For each of 10 point defects in crystals that contain oxygen the table gives maximum gap near the Fermi level, maximum shift of a host atom and outward shift of the neighbours from LDA calculations run in the unnamed code.

| crystal | crystal structure | defect | max. gap near the Fermi level (eV) | max. shift of a host atom (Å) | mean outward shift of neighbours (Å) |
|---|---|---|---|---|---|
| LiNbO2 | P6_3/mmc | O vacancy, cell of 31 atoms | 1.2 | 0.1 | 0.03 |
| NaInW2O8 | P2 | O vacancy (site 3 of 4), cell of 23 atoms | 1.5 | 0.7 | -0.16 |
| Na3ClO | Pm-3m | Cl vacancy, cell of 39 atoms | 1.7 | 0.0 | 0.05 |
| Hf3Ti3N4O6 | Amm2 | Hf-on-Ti antisite (next to 2 N and 4 O), cell of 48 atoms | 2.0 | 0.1 | 0.08 |
| Be5CdO6 | Cm | O vacancy (site 5 of 6), cell of 35 atoms | 2.7 | 0.5 | 0.08 |
| AlGa2InO6 | R3 | In-on-Ga antisite (site 2 of 2), cell of 40 atoms | 2.9 | 0.2 | 0.11 |
| Ba3TiO5 | I4/mcm | Ti vacancy, cell of 35 atoms | 3.0 | 0.2 | 0.16 |
| Zr2HfTiO8 | I-4 | Hf vacancy, cell of 47 atoms | 3.2 | 0.2 | 0.13 |
| ZrHfO4 | P-4m2 | Hf vacancy, +2.4% biaxial strain in the (001) plane, cell of 47 atoms | 3.4 | 0.3 | 0.10 |
| La2O3 | C2/m | La vacancy, −2.4% biaxial strain in the (10-10) plane, cell of 29 atoms | 3.6 | 0.9 | 0.29 |

The maximum gap near the Fermi level is largest for the La vacancy in La2O3 (3.6 eV) and smallest for the O vacancy in LiNbO2 (1.2 eV). A larger outward shift of the neighbours generally goes with a larger maximum gap near the Fermi level here, though not in every case. The tendency fails for the Ti vacancy in Ba3TiO5 compared with the Hf vacancy in ZrHfO4. Its outward shift of the neighbours is larger (0.16 Å against 0.10 Å), but its maximum gap near the Fermi level is smaller (3.0 eV against 3.4 eV).